## Computed minimum direct gaps, crystals that contain selenium

For 13 crystals that contain selenium, the table gives the minimum direct gaps as calculated with PBE in SIESTA. We relax the crystal structures with PBE+D3(BJ) before these calculations. The column for mean atomic mass comes from the formula alone.

| crystal | structure | mean atomic mass (u) | minimum direct gap (eV) |
|---|---|---|---|
| Mo4Se3S5 | Cm | 65 | 1.374 |
| Sn3SeS5 | P3m1 | 66 | 1.303 |
| MoSeS | P-3m1 | 69 | 1.595 |
| Sn4Se3S5 | Cm | 73 | 0.902 |
| WMoSe2S2 | Pm | 84 | 1.464 |
| WMoSe2S2 | Cm | 84 | 1.336 |
| WMo3Se8 | Imm2 | 92 | 1.212 |
| W2Se3S | P-3m1 | 106 | 1.068 |
| W3MoSe8 | Pmm2 | 107 | 1.177 |
| ScSb3Te4Se2 | Pm | 108 | 0.685 |
| WMoTe2Se2 | P-6m2 | 115 | 0.798 |
| HfPt2Se6 | C2/m | 116 | 0.663 |
| W2TeSe3 | Imm2 | 122 | 0.992 |

The minimum direct gap ranges from 0.663 eV for HfPt2Se6 to 1.595 eV for MoSeS. Most crystals that have a higher mean atomic mass show a smaller minimum direct gap. Compare WMoSe2S2 (Pm) with Sn3SeS5: WMoSe2S2 (Pm) has the higher mean atomic mass, 84 u against 66 u, while its minimum direct gap of 1.464 eV is larger than the 1.303 eV of Sn3SeS5. We see the same break for WMo3Se8 compared with Sn4Se3S5. The mean atomic mass of WMo3Se8 is higher, at 92 u against 73 u for Sn4Se3S5, while its minimum direct gap is larger, at 1.212 eV against 0.902 eV. W3MoSe8 and ScSb3Te4Se2 have nearly the same mean atomic mass (107 u and 108 u), but clearly different minimum direct gaps (1.177 eV and 0.685 eV). The 3 crystals that contain tellurium have a mean minimum direct gap of 0.825 eV, the others one of 1.209 eV.

These results say nothing about whether every crystal here can actually be made. Some exist only on paper.